Calculated values of density and mean nearest-neighbour distance follow for 15 crystals of four elements. Method: LDA. Program: CP2K. Note on the mass column: it is taken from the formula and was not calculated.

| crystal | structure | mean atomic mass (u) | density (g/cm³) | mean nearest-neighbour distance (Å) |
|---|---|---|---|---|
| Si3Ge2CN8 | Pm | 25 | 4.181 | 1.656 |
| InB5P2N4 | P3m1 | 24 | 3.565 | 1.736 |
| GaBSbAs | P3m1 | 69 | 6.041 | 2.241 |
| In2BrClO2 | Pmm2 | 63 | 5.300 | 2.282 |
| Zn2CdHgS4 | Pm | 72 | 5.529 | 2.351 |
| AlGaIn2S6 | Cm | 52 | 4.231 | 2.365 |
| Al4SbAs2P | Pm | 51 | 3.690 | 2.427 |
| Al2In2SbP3 | Amm2 | 62 | 4.261 | 2.445 |
| Al8Ni6CuAg | Cmmm | 46 | 6.450 | 2.463 |
| Cd5HgTe3Se3 | Cm | 115 | 6.257 | 2.661 |
| AlGa2In3Sb6 | Cm | 103 | 5.577 | 2.685 |
| Mg2Zn2CdTe5 | I-4m2 | 93 | 5.019 | 2.687 |
| AlCdBiTe | R3m | 119 | 6.173 | 2.699 |
| Ge2SnTe2Se | P1 | 100 | 6.295 | 2.716 |
| AlIn3Bi2Sb2 | Cm | 129 | 6.378 | 2.746 |

The trend is positive. Crystals whose mean atomic mass is higher usually show a larger mean nearest-neighbour distance. The trend fails for GaBSbAs and Al8Ni6CuAg. Of the two, GaBSbAs has the higher mean atomic mass, at 69 u against 46 u. Yet its mean nearest-neighbour distance of 2.241 Å is smaller than the 2.463 Å of Al8Ni6CuAg. The mean nearest-neighbour distance ranges from 1.656 Å for Si3Ge2CN8 to 2.746 Å for AlIn3Bi2Sb2.

Expect slightly small volumes from LDA, and so slightly high densities.